# Calculated change in volume per atom and distance to the site's neighbours for point defects in crystals that contain platinum

For 9 point defects in crystals that contain platinum, change in volume per atom and distance to the site's neighbours were calculated with MACE-MPA-0 using MACE. The results are given below.

```
crystal    crystal structure                                                               defect  change in volume (%)  mean distance to neighbours (Å)
FeNi6Pt                Fm-3m                                           Ag-doped, cell of 32 atoms                 0.350                            2.576
Ni2Pt                  P-3m1                                                             5.56% Al                 0.368                            2.621
AlPt                   P2_13                                                               25% Ga                 0.764                            2.636
Al3CoPtRu               P4mm                                           Au-doped, cell of 24 atoms                 1.215                            2.802
AgPt3             Cu3Au type                                                             16.7% Ga                -0.429                            2.818
Pt3Ru5                    C2                                                             16.7% Au                 0.814                            2.775
Pt3Sn                   Cmmm  As-doped, −1.5% biaxial strain in the (110) plane, cell of 32 atoms                -0.338                            2.844
PtSn3P2                   P1                                                               25% Ge                 1.924                            2.624
PtS                 P4_2/mmc                                           Bi-doped, cell of 32 atoms                 2.816                            2.713
```

No clear relation between change in volume per atom and distance to the site's neighbours is seen in this table.